# Computed maximum shift of a host atom and outward shift of the neighbours across silicon vacancies

Below are the calculated maximum shift of a host atom and outward shift of the neighbours of 7 silicon vacancies. All values were obtained with PBEsol in GPAW.

| crystal | crystal structure | defect | max. shift of a host atom (Å) | mean outward shift of neighbours (Å) |
|---|---|---|---|---|
| Si3Ge | Pmn2_1 | Si vacancy (next to 1 Ge and 3 Si), cell of 31 atoms | 0.29 | -0.2 |
| Si | diamond | Si vacancy, cell of 53 atoms | 0.18 | -0.2 |
| Si3Ge2 | Cm | Si vacancy (site 3 of 6), cell of 29 atoms | 0.70 | -0.4 |
| SiGe | Pmma | Si vacancy, +3% biaxial strain in the (010) plane, cell of 31 atoms | 0.33 | -0.1 |
| Si4Ge3C | Amm2 | Si vacancy (next to 2 C), cell of 31 atoms | 0.63 | 0.6 |
| SrSi2 | P4_332 | Si vacancy, cell of 23 atoms | 0.37 | -0.1 |
| Si3N4 | P31c | Si vacancy (site 2 of 2), cell of 27 atoms | 0.28 | 0.1 |

At 0.70 Å, the maximum shift of a host atom of the Si vacancy in Si3Ge2 is the largest in the set. That of the Si vacancy in Si, 0.18 Å, is the smallest. Sorting by the outward shift of the neighbours does not bring the maximum shift of a host atom into any recognizable order. The 4 crystals that contain germanium have a mean maximum shift of a host atom of 0.49 Å, the others one of 0.28 Å.